## Table of outward shift of the neighbours and defect formation energy for point defects in crystals that contain silver

Here I have collected outward shift of the neighbours and defect formation energy for 14 point defects in crystals that contain silver. All values were calculated with PET-OMat-S, using UPET.

<table>
<tr><th>crystal</th><th>crystal structure</th><th>defect</th><th>mean outward shift of neighbours (Å)</th><th>defect formation energy (eV)</th></tr>
<tr><td>LiAlAg2</td><td>Heusler</td><td>Li vacancy, cell of 31 atoms</td><td>-0.071</td><td>1.298</td></tr>
<tr><td>AgI</td><td>I-4m2</td><td>I vacancy, +3% biaxial strain in the (001) plane, cell of 31 atoms</td><td>0.721</td><td>1.395</td></tr>
<tr><td>Ag3Ir3W4Mo2</td><td>Pm</td><td>Mo vacancy (next to 4 Ag, 4 Ir, 1 Mo and 3 W), cell of 23 atoms</td><td>-0.017</td><td>1.707</td></tr>
<tr><td>AgAu2Pt3</td><td>Amm2</td><td>Au vacancy (site 1 of 2), cell of 35 atoms</td><td>-0.057</td><td>0.580</td></tr>
<tr><td>LiTa2AgTe6</td><td>C2/m</td><td>Te vacancy (next to 2 Ag, 3 Ta and 7 Te), cell of 29 atoms</td><td>-0.290</td><td>0.767</td></tr>
<tr><td>Cu7AgO4</td><td>R-3m</td><td>Cu vacancy (site 2 of 3), cell of 23 atoms</td><td>0.149</td><td>0.345</td></tr>
<tr><td>TiZn3AgP4</td><td>P-43m</td><td>P-on-Ti antisite, cell of 36 atoms</td><td>-0.111</td><td>1.157</td></tr>
<tr><td>TaNbAg2O6</td><td>R-3</td><td>Ta-on-Nb antisite, cell of 40 atoms</td><td>-0.014</td><td>-1.196</td></tr>
<tr><td>Na2AgBi3S6</td><td>C2/m</td><td>Bi-on-Na antisite, cell of 24 atoms</td><td>-0.053</td><td>2.838</td></tr>
<tr><td>Ag3Sb</td><td>Pmmn</td><td>Sb vacancy, cell of 31 atoms</td><td>-0.076</td><td>0.738</td></tr>
<tr><td>In4CuAg</td><td>I422</td><td>Cu vacancy, cell of 23 atoms</td><td>-0.068</td><td>0.191</td></tr>
<tr><td>AgInTe2</td><td>R-3m</td><td>Te-on-Ag antisite, cell of 28 atoms</td><td>0.099</td><td>0.269</td></tr>
<tr><td>Cu5AgSn2</td><td>Pmm2</td><td>Sn vacancy (site 1 of 2), cell of 31 atoms</td><td>-0.110</td><td>1.436</td></tr>
<tr><td>BaAgBi</td><td>P6_3/mmc</td><td>Ag vacancy, cell of 23 atoms</td><td>-0.073</td><td>0.198</td></tr>
</table>

The Bi-on-Na antisite in Na2AgBi3S6 has the highest defect formation energy here, at 2.838 eV, and the Ta-on-Nb antisite in TaNbAg2O6 the lowest, at -1.196 eV. Sorting by outward shift of the neighbours does not bring the defect formation energies into any recognisable order.

Here the defects carry no charge, and the energies assume that atoms are exchanged with the pure elements.